## Project table of copper vacancies with outward shift of the neighbours, maximum shift of a host atom and defect formation energy

The table below lists the outward shift of the neighbours, maximum shift of a host atom and defect formation energy of 9 copper vacancies, all calculated with PET-OMAD-S in UPET.

```
crystal	crystal structure	defect	mean outward shift of neighbours (Å)	max. shift of a host atom (Å)	defect formation energy (eV)
CuGeAs	half-Heusler	Cu vacancy, cell of 23 atoms	-0.2	0.24	0.06
KCu4Se3	P4/mmm	Cu vacancy, cell of 31 atoms	-0.1	0.24	0.11
TlCu2Te2	I4/mmm	Cu vacancy, cell of 24 atoms	-0.1	0.15	0.54
Al5Cu4Ag	Cm	Cu vacancy (next to 2 Ag, 7 Al and 3 Cu), cell of 29 atoms	0.0	0.10	0.82
AlCuPt2	P4/mmm	Cu vacancy, cell of 31 atoms	0.0	0.04	1.22
ZnCu7	P2/m	Cu vacancy (site 4 of 5), cell of 31 atoms	0.0	0.05	1.06
CuPd3	I4/mmm	Cu vacancy, cell of 31 atoms	0.0	0.04	1.56
Mg6CuSb	Amm2	Cu vacancy, cell of 31 atoms	0.0	0.13	0.18
AlInCu2O4	P2/m	Cu vacancy (site 1 of 2), cell of 31 atoms	0.0	0.18	0.76
```

On the whole, the maximum shift of a host atom goes down as the defect formation energy goes up. Expect some exceptions. Take the Cu vacancy in AlInCu2O4 (defect formation energy 0.76 eV, maximum shift of a host atom 0.18 Å) and the Cu vacancy in Mg6CuSb (defect formation energy 0.18 eV, maximum shift of a host atom 0.13 Å). The first has the higher defect formation energy, but its maximum shift of a host atom is larger, which goes against the trend.

Defects are neutral throughout, and each energy is for atoms exchanged with the pure elements.